## Crystals of space group P3m1 that contain germanium: band gaps

The table holds calculated band gaps for 8 crystals of space group P3m1 that contain germanium. The method was PBE0, and the program was PySCF. Before these calculations, the structures had been relaxed with PBE. The mean atomic mass is not a calculated result. It follows from the formula.

```
crystal   band gap (eV)  mean atomic mass (u)
SiGe2Sn3           0.00                  88.2
SiGe4Sn            0.00                  72.9
SiGe7              1.13                  67.1
SiGe5              1.31                  65.2
CdGePN             1.79                  57.5
Si3Ge5             1.55                  55.9
Si2Ge              1.96                  42.9
SiGe2C3            3.25                  34.9
```

There is a trend. A higher mean atomic mass tends to go with a smaller band gap. The trend fails for CdGePN and Si3Ge5. Their mean atomic mass values are 57.5 u and 55.9 u. Their band gap values are 1.79 eV and 1.55 eV. The band gap of CdGePN is larger, although its mean atomic mass is higher.